**Minimum direct gap and electron affinity of films with (110) faces**

The following table gives calculated values of minimum direct gap and electron affinity for 6 films with (110) faces. All calculations used PBE+D3(BJ) and were run in VASP 6.6.1.

```
crystal    crystal structure    film  minimum direct gap (eV)  electron affinity (eV)
LiCl(110)          rock salt  14.3 Å                    5.159                    1.53
ZnS(110)         zinc blende   7.6 Å                    2.482                    3.57
ZnTe(110)        zinc blende  10.9 Å                    1.713                    3.41
AlSb(110)        zinc blende  19.5 Å                    1.236                    4.18
AlN(110)           rock salt   8.6 Å                    1.010                    3.48
GaAs(110)        zinc blende   6.0 Å                    0.981                    4.69
```

A larger minimum direct gap mostly goes with a smaller electron affinity in this table. An exception: ZnS(110) has a larger minimum direct gap than ZnTe(110) (2.482 eV and 1.713 eV), but the electron affinity of ZnS(110), 3.57 eV, is larger than that of ZnTe(110), 3.41 eV. The electron affinity ranges from 1.53 eV for LiCl(110) to 4.69 eV for GaAs(110).